Using the unnamed code with PBE, I calculated the formation energy, volume per atom, density and minimum direct gap of 9 crystals of space group P2_1/m, and these are the values.

| crystal | formation energy (eV/atom) | volume per atom (Å³) | density (g/cm³) | minimum direct gap (eV) |
|---|---|---|---|---|
| RbPH2O4 | -1.820 | 14.13 | 2.679 | 5.150 |
| Y2Si2O7 | -3.215 | 13.19 | 3.960 | 5.342 |
| BeGa2O4 | -2.055 | 11.63 | 4.332 | 2.797 |
| Cs6InAs3 | -0.394 | 42.76 | 4.415 | 0.567 |
| SiGeSnN4 | -0.172 | 13.33 | 4.900 | 1.602 |
| Y2O3 | -3.487 | 13.93 | 5.384 | 2.877 |
| TaVO5 | -2.535 | 13.27 | 5.577 | 1.809 |
| NaBiO2 | -1.234 | 19.10 | 5.739 | 1.798 |
| Zr2N2O | -2.029 | 12.93 | 5.819 | 1.576 |

Of all entries, Y2Si2O7 shows the largest minimum direct gap, at 5.342 eV, while the smallest minimum direct gap belongs to Cs6InAs3, at 0.567 eV. As a tendency, the crystals whose formation energy is higher have a smaller minimum direct gap. One exception is RbPH2O4: its formation energy is higher than that of TaVO5 (-1.820 eV/atom against -2.535 eV/atom), yet its minimum direct gap is larger (5.150 eV against 1.809 eV).